This page collects 6 crystals of space group P4/mmm together with their Fermi velocities, which we calculated with PBEsol+SOC using Elk. These calculations start from structures that had already been relaxed with PBEsol. The mean atomic mass in the table was not calculated but simply worked out from each formula.

```
crystal  mean atomic mass (u)  mean Fermi velocity (×10⁵ m/s)
NiHg                    129.6                             5.3
NaBi                    116.0                             9.4
ZnPt                    130.2                            10.8
NaP                      27.0                            10.9
NaSb                     72.4                            10.9
NaAs                     49.0                            11.1
```

The highest Fermi velocity in the table belongs to NaAs (11.1 ×10⁵ m/s), and the lowest to NiHg (5.3 ×10⁵ m/s). There is a general tendency for the mean atomic mass to be lower in crystals whose Fermi velocity is higher, with some exceptions. ZnPt and NiHg break the pattern: ZnPt has the higher Fermi velocity of the two (10.8 ×10⁵ m/s versus 5.3 ×10⁵ m/s), and still its mean atomic mass (130.2 u) is higher than that of NiHg (129.6 u).